### Computed formation energy, maximum zone-centre phonon frequency without LO shift, Young's modulus and elastic constant C13 across crystals of space group P4/mmm

For 14 crystals of space group P4/mmm, formation energy, maximum zone-centre phonon frequency without LO shift, Young's modulus and elastic constant C13 were calculated with UPET at the PET-OMAD-S level, and the results are collected below.

```
crystal      formation energy (eV/atom)  max. phonon at Γ, no LO shift (cm⁻¹)  Young's modulus (GPa)  C13 (GPa)
ZnPdW6                            0.239                                224.82                    222     273.24
GaAuBi2                           0.077                                115.28                     24      67.55
RbKH2                            -0.193                                729.62                     24       6.06
Ge4Se3S                          -0.244                                186.95                     81      13.63
LiCdPt6                          -0.275                                390.52                    196     168.48
GaPt6Pb                          -0.276                                186.43                    143     162.10
TiAl6W                           -0.277                                365.38                    161      57.14
NaYBi6                           -0.316                                135.69                     38      46.43
Ti2TaAl5                         -0.341                                328.72                    182      69.85
InTlSeS                          -0.343                                167.62                     42      48.29
LuInN2                           -0.710                                493.08                    277      64.15
HfGeN2                           -0.724                                481.03                    254     124.53
SrLi4Se2Br2                      -1.483                                458.86                     22      17.10
ZrHfN2                           -1.955                                523.98                    367     101.66
```

At 273.24 GPa, the elastic constant C13 of ZnPdW6 is the highest in the set, while RbKH2 comes lowest with 6.06 GPa. With some exceptions, the crystals whose elastic constant C13 is higher also show a higher Young's modulus.

Against this trend, GaPt6Pb has a higher elastic constant C13 than LuInN2 (162.10 GPa and 64.15 GPa), but its Young's modulus of 143 GPa is lower than the 277 GPa of LuInN2. For the rest of the table the mean elastic constant C13 is 103.74 GPa, whereas the 3 crystals that contain selenium average 26.34 GPa.